### Table of minimum direct gaps for crystals of space group Amm2

We calculated the minimum direct gaps of 12 crystals of space group Amm2 with HSE06@PBE, using GPAW 26.7.0, and collected the results in the table below. The crystal structures used here had been relaxed beforehand with r2SCAN. Unlike the other columns, the mean atomic mass is simply worked out from the formula.

| crystal | minimum direct gap (eV) | mean atomic mass (u) |
|---|---|---|
| CaZn3O4 | 2.89 | 38 |
| Al8As5P3 | 2.10 | 43 |
| KYSn2O6 | 3.98 | 46 |
| Ba3SrZr2O8 | 5.08 | 58 |
| SrCaHf2O6 | 5.73 | 58 |
| KLaHf2O6 | 5.67 | 63 |
| Ga8As5P3 | 1.72 | 64 |
| AlGaIn6S8 | 1.45 | 65 |
| SrHf2SnO6 | 4.52 | 66 |
| Ba2NbBiO6 | 1.66 | 67 |
| Ba3SrHf2O8 | 5.30 | 70 |
| CsPbIBr2 | 1.87 | 125 |

Looking at the minimum direct gap, SrCaHf2O6 comes out on top with 5.73 eV, and AlGaIn6S8 comes last with 1.45 eV. In this table there is no clear relation between the minimum direct gap and the mean atomic mass. If we take only the 4 crystals that contain hafnium, the mean minimum direct gap is 5.30 eV. For the rest it is 2.59 eV.